This table lists the effective hole mass and minimum direct gap of 13 crystals that contain germanium, which I calculated with PW91 in SIESTA. All structures come from an earlier relaxation with PBEsol, and I used them as they were. The mean atomic mass is not a result of the calculations. It follows directly from each formula.

\begin{tabular}{lrrr}
\hline
crystal & hole mass (mₑ) & mean atomic mass (u) & minimum direct gap (eV) \\
\hline
AlAgGe2O6 (R-3) & 3.01 & 37.6 & 2.03 \\
HfGeO4 (P-42\_1m) & 1.91 & 52.5 & 2.44 \\
Hf2SiGeO8 (Pm) & 1.79 & 48.8 & 2.47 \\
SiGe2SnO8 (Imm2) & 1.38 & 35.0 & 1.56 \\
SiGe3O8 (P2/m) & 1.34 & 31.2 & 1.88 \\
SiGe3Sn2N8 (Cm) & 0.85 & 42.5 & 1.12 \\
SiGe4SnN8 (R3m) & 0.73 & 39.2 & 1.54 \\
Si3GeC4 (Cm) & 0.64 & 25.6 & 2.81 \\
Si4GeC5 (R3m) & 0.60 & 24.5 & 3.44 \\
Si7Ge5 (P3m1) & 0.18 & 46.6 & 0.59 \\
Ge6Te5S (P1) & 0.16 & 92.2 & 0.58 \\
SiGe (Imm2) & 0.15 & 50.4 & 0.47 \\
Si3GeSn2 (I-4m2) & 0.09 & 65.7 & 0.32 \\
\hline
\end{tabular}

On the whole, a higher mean atomic mass goes with a smaller minimum direct gap in this table. Against this tendency, the minimum direct gap of HfGeO4 (2.44 eV) is larger than that of SiGe3Sn2N8 (1.12 eV), although HfGeO4 has a higher mean atomic mass (52.5 u against 42.5 u). The minimum direct gap ranges from 0.32 eV for Si3GeSn2 up to 3.44 eV for Si4GeC5.